Overview of density and volume per atom in crystals that contain carbon

The values below are density and volume per atom of 15 crystals that contain carbon, computed with PBE as implemented in GPAW. The mean atomic mass requires no calculation beyond the formula itself.

```
crystal      structure  density (g/cm³)  volume per atom (Å³)  mean atomic mass (u)
Si8GeC3             Cm            2.823                16.338                  27.8
Si6GeC5           P31m            3.469                12.014                  25.1
Si5SnC2          P-42m            3.642                16.140                  35.4
Ca4TeCI2          C2/m            3.821                30.081                  69.2
Cd3Ge3B2C2       P-6m2            6.293                15.853                  60.1
HfNb3C4          P-43m            7.209                14.547                  63.2
HfTiSiC            R3m            7.637                14.484                  66.6
Nb2C             P-3m1            7.767                14.098                  65.9
Ta4Ge3C          P-43m            9.186                21.549                 119.2
HfTiCN            C2/m            9.383                11.166                  63.1
HfTaNb2MoC5       Imm2           10.312                11.292                  70.1
TaMo2C3          P-6m2           10.505                10.772                  68.1
HfTa4NbC6         Cmmm           12.932                11.420                  88.9
TiTa4WC6          C2/m           13.009                10.931                  85.6
TaC            WC type           13.782                11.624                  96.5
```

In this table, mean atomic mass and density tend to rise together. The tendency does not hold for Ca4TeCI2 and HfTiCN. With 69.2 u against 63.1 u, Ca4TeCI2 leads in mean atomic mass, while its density of 3.821 g/cm³ is lower than the 9.383 g/cm³ of HfTiCN. Although Ca4TeCI2 has heavier atoms than HfTiCN, its density is lower. Its volume per atom of 30.081 Å³, compared with 11.166 Å³ for HfTiCN, accounts for this, as density equals mean atomic mass over volume per atom. Ta4Ge3C and TaMo2C3 also break the tendency: Ta4Ge3C has the higher mean atomic mass, 119.2 u compared with 68.1 u, while its density of 9.186 g/cm³ is lower than the 10.505 g/cm³ of TaMo2C3. The lower density of Ta4Ge3C compared with TaMo2C3 comes from its volume per atom, 21.549 Å³ against 10.772 Å³. Its atoms are heavier, but in the ratio of mean atomic mass to volume per atom the volume difference dominates. The highest density in the table belongs to TaC (13.782 g/cm³), the lowest to Si8GeC3 (2.823 g/cm³). Almost the same mean atomic mass (69.2 u for Ca4TeCI2, 68.1 u for TaMo2C3) goes with a clearly different density (3.821 g/cm³ against 10.505 g/cm³). The mean density is 11.621 g/cm³ among the 6 crystals that contain tantalum and 5.783 g/cm³ among the others.